The table lists the degree of spin polarisation near the Fermi level and net spin moment per atom of 10 crystals of four elements, calculated with PBEsol in CP2K. Structures were not relaxed with the method used here but earlier, with rev-vdW-DF2. Mean atomic masses come straight from the formula, not from the calculations.

| crystal | degree of spin polarisation (%) | mean atomic mass (u) | net moment per atom (μB) |
|---|---|---|---|
| MnFeAsCl (Pmm2) | 36 | 55.29 | 1.016 |
| FePdAsCl (Pmm2) | 37 | 68.16 | 0.768 |
| FeNiAsCl (Pmm2) | 34 | 56.23 | 0.754 |
| VPbAsN (P3m1) | 15 | 86.77 | 0.277 |
| VWTe2Se2 (P-6m2) | 27 | 107.99 | 0.160 |
| VReSe2S2 (P-6m2) | 22 | 76.54 | 0.144 |
| ZrNbVS6 (P3m1) | 35 | 47.49 | 0.116 |
| ZrTiVS6 (P3m1) | 58 | 42.49 | 0.113 |
| VPtTe2Se2 (P-6m2) | 24 | 109.86 | 0.104 |
| NbReSe2S2 (P-6m2) | 17 | 83.53 | 0.053 |

ZrTiVS6 has the highest degree of spin polarisation near the Fermi level in the table, 58 %, and VPbAsN the lowest, 15 %. On the whole, the mean atomic mass is lower where the degree of spin polarisation near the Fermi level is higher. FePdAsCl goes against this tendency. Its degree of spin polarisation near the Fermi level is higher than that of ZrNbVS6 (37 % against 35 %), yet its mean atomic mass, 68.16 u, is higher than the 47.49 u of ZrNbVS6. Whether each of these crystals can be made is not shown by calculations of this kind, and a few of them exist only on paper.